Take 10 crystals of two elements. Their density, elastic constant C33 and elastic constant C13 were worked out with PBEsol in the unnamed code, and that is what the table shows.

| crystal | structure | density (g/cm³) | C33 (GPa) | C13 (GPa) |
|---|---|---|---|---|
| TiS2 | rutile | 3.3 | 149.7 | 63.1 |
| ZnO | wurtzite | 5.7 | 215.8 | 109.2 |
| ZrO2 | P4_2/nmc | 6.2 | 307.5 | 64.8 |
| SnO2 | P4_2/nmc | 7.3 | 205.9 | 75.4 |
| Nb8Sn | I4/mmm | 8.9 | 246.0 | 138.7 |
| HfO2 | P4_2/nmc | 10.6 | 321.6 | 73.1 |
| InPd5 | P-62m | 11.7 | 283.8 | 129.9 |
| PdRu | P-3m1 | 12.3 | 428.1 | 161.6 |
| PtAs | NiAs type | 12.8 | 323.9 | 121.6 |
| Pd2Pt7 | P-31m | 19.5 | 391.6 | 209.3 |

Pd2Pt7 comes out with the highest density in the table, 19.5 g/cm³, while TiS2 has the lowest, 3.3 g/cm³. Looking across the table, a higher elastic constant C33 tends to come with a higher density. The tendency does not hold for every pair. ZrO2 has the higher elastic constant C33 (307.5 GPa against 246.0 GPa for Nb8Sn), yet its density of 6.2 g/cm³ is lower than that of Nb8Sn, at 8.9 g/cm³. If you split the table, the 3 crystals that contain palladium come to a mean density of 14.5 g/cm³, and the rest to 7.8 g/cm³.